# Calculated volume per atom and effective electron mass of crystals of four elements

Calculations with PBE in Quantum ESPRESSO were made for 7 crystals of four elements, and the volume per atom and effective electron mass obtained from them are listed below.

\begin{tabular}{lrrr}
\hline
crystal & structure & volume per atom (Å³) & electron mass (mₑ) \\
\hline
Ba2TiSnO6 & Amm2 & 14.113 & 0.43 \\
LiMnAsO4 & I-4 & 14.171 & 0.46 \\
BaSrZr2O6 & Cmcm & 14.670 & 0.60 \\
Cs2SnPbCl6 & P4/mmm & 36.672 & 0.25 \\
Sr3Ti2SnO9 & P4/mmm & 12.776 & 0.65 \\
NaLiNb2Se6 & R3 & 24.048 & 0.49 \\
SrSc2HfO6 & P4/mmm & 12.808 & 0.64 \\
\hline
\end{tabular}

As a tendency, the volume per atom decreased across the table as the effective electron mass increased. This did not hold for BaSrZr2O6 and Ba2TiSnO6. The effective electron mass of BaSrZr2O6 was larger (0.60 mₑ against 0.43 mₑ), while its volume per atom was larger (14.670 Å³ against 14.113 Å³). The 3 crystals that contain strontium had a mean effective electron mass of 0.63 mₑ, the others one of 0.41 mₑ. The effective electron mass ranged from 0.25 mₑ for Cs2SnPbCl6 to 0.65 mₑ for Sr3Ti2SnO9.